## Results for crystals that contain hafnium: shear modulus, transverse speed of sound and volume per atom

The table below lists the shear modulus, transverse speed of sound and volume per atom of 11 crystals that contain hafnium, which I calculated with SevenNet-0 in SevenNet 0.13.0.

| crystal | structure | shear modulus (GPa) | transverse speed of sound (km/s) | volume per atom (Å³) |
|---|---|---|---|---|
| Hf3Fe3Ge2Pb | P-62m | 39.00 | 1.820 | 16.5 |
| HfTiSe4 | Pc | 22.24 | 1.853 | 23.2 |
| ZrHf2NbO8 | P-42m | 38.61 | 2.171 | 11.3 |
| Ba4Zr2Hf2S11O | I4/mmm | 31.35 | 2.543 | 25.0 |
| ZrHfMo2N4 | Pmm2 | 90.52 | 3.058 | 11.1 |
| Zr2HfTiSi8 | Cm | 52.61 | 3.115 | 16.2 |
| ZrHf2TiN4 | R3m | 102.06 | 3.175 | 11.3 |
| SrHf2PbO6 | Fm-3m | 88.77 | 3.195 | 14.3 |
| BaCaHf2O6 | Pmm2 | 75.15 | 3.222 | 14.4 |
| ZrHfVO6 | P3m1 | 80.88 | 3.322 | 10.5 |
| BaSrHfSnO6 | R-3m | 87.92 | 3.516 | 14.4 |

- In terms of shear modulus, ZrHf2TiN4 was at the top with 102.06 GPa and HfTiSe4 at the bottom with 22.24 GPa.
- There was a general tendency for a higher shear modulus to go with a smaller volume per atom.
- One exception was BaCaHf2O6: its shear modulus was higher than that of ZrHf2NbO8 (75.15 GPa against 38.61 GPa), yet its volume per atom was larger (14.4 Å³ against 11.3 Å³).
- I found a further exception in ZrHf2TiN4 compared with ZrHfVO6. The shear modulus of ZrHf2TiN4 was higher (102.06 GPa vs. 80.88 GPa), but the volume per atom of ZrHf2TiN4 was larger (11.3 Å³ vs. 10.5 Å³).